**Formation energy and band gap of crystals that contain oxygen**

The table lists the formation energy and band gap of 15 crystals that contain oxygen, calculated with PBE in CP2K. Unlike the other columns, the mean atomic mass is not calculated but taken from the formula.

| crystal | structure | mean atomic mass (u) | formation energy (eV/atom) | band gap (eV) |
|---|---|---|---|---|
| ZrHfTiO6 | P3m1 | 46.0 | -3.195 | 1.89 |
| Sc3InO6 | R-3 | 34.6 | -3.014 | 3.81 |
| LiTi2AlO6 | Pmm2 | 22.6 | -2.722 | 3.00 |
| Sc2SiSnO7 | Cm | 31.7 | -2.690 | 3.83 |
| Sr2Si2GeO8 | P4bm | 33.2 | -2.591 | 3.31 |
| HfWO4 | P2_1 | 71.1 | -2.570 | 0.00 |
| Li2TaNbGe2O10 | P2_1/m | 37.1 | -2.248 | 3.52 |
| TiGaO3 | R3c | 33.1 | -2.226 | 0.00 |
| LaCr2BO6 | R32 | 35.0 | -2.104 | 0.47 |
| Si3C2O10 | C2 | 17.9 | -1.916 | 5.74 |
| AlGaIn2O4 | P-31m | 48.8 | -1.752 | 0.00 |
| MgOsO3 | R-3 | 52.5 | -1.457 | 0.00 |
| InAuO2 | P6_3/mmc | 85.9 | -0.936 | 0.00 |
| MoTe2O9 | P-3m1 | 41.3 | -0.816 | 0.00 |
| PbSb2As2O9 | I4/mmm | 53.2 | -0.804 | 0.00 |

For the 3 crystals that contain silicon, the band gap averages 4.29 eV. The other crystals average 1.06 eV. In most cases, a crystal with a larger band gap has a lower mean atomic mass. Compare ZrHfTiO6 with TiGaO3. The band gap of ZrHfTiO6 is larger (1.89 eV against 0.00 eV), while its mean atomic mass is higher (46.0 u against 33.1 u). Compare Sc3InO6 and LiTi2AlO6 as well. The band gap of Sc3InO6 (3.81 eV) is larger than that of LiTi2AlO6 (3.00 eV), while the mean atomic mass of Sc3InO6 is higher, with 34.6 u against 22.6 u.